Sheets that contain bismuth: calculated ionisation energy, mean nearest-neighbour distance and electron affinity

We report the ionisation energy, mean nearest-neighbour distance and electron affinity of 6 sheets that contain bismuth. Every value results from a calculation with PBEsol+D3(BJ) in SIESTA 5.4.2.

```json
[
  {"crystal": "LiBiBr2Cl2", "form": "single layer", "ionisation energy (eV)": 6.733, "mean nearest-neighbour distance (Å)": 2.67, "electron affinity (eV)": 3.74},
  {"crystal": "Bi2S3", "form": "parallel, S over a deeper S", "ionisation energy (eV)": 5.832, "mean nearest-neighbour distance (Å)": 2.77, "electron affinity (eV)": 5.21},
  {"crystal": "Bi2Se3", "form": "2 layers", "ionisation energy (eV)": 5.600, "mean nearest-neighbour distance (Å)": 2.89, "electron affinity (eV)": 5.08},
  {"crystal": "BiSbTe2Se", "form": "2 layers", "ionisation energy (eV)": 4.907, "mean nearest-neighbour distance (Å)": 2.99, "electron affinity (eV)": 4.48},
  {"crystal": "Bi3SbTe6", "form": "single layer", "ionisation energy (eV)": 5.170, "mean nearest-neighbour distance (Å)": 3.04, "electron affinity (eV)": 4.14},
  {"crystal": "Bi2Te3", "form": "2 layers", "ionisation energy (eV)": 4.948, "mean nearest-neighbour distance (Å)": 3.08, "electron affinity (eV)": 4.34}
]
```

- The ionisation energy and the mean nearest-neighbour distance run in opposite directions: where the ionisation energy is higher, the mean nearest-neighbour distance is usually smaller.
- Compared with BiSbTe2Se, Bi3SbTe6 has a higher ionisation energy (5.170 eV against 4.907 eV), yet a larger mean nearest-neighbour distance (3.04 Å against 2.99 Å), contrary to the trend.
- The largest mean nearest-neighbour distance belongs to Bi2Te3 (3.08 Å) and the smallest mean nearest-neighbour distance to LiBiBr2Cl2 (2.67 Å).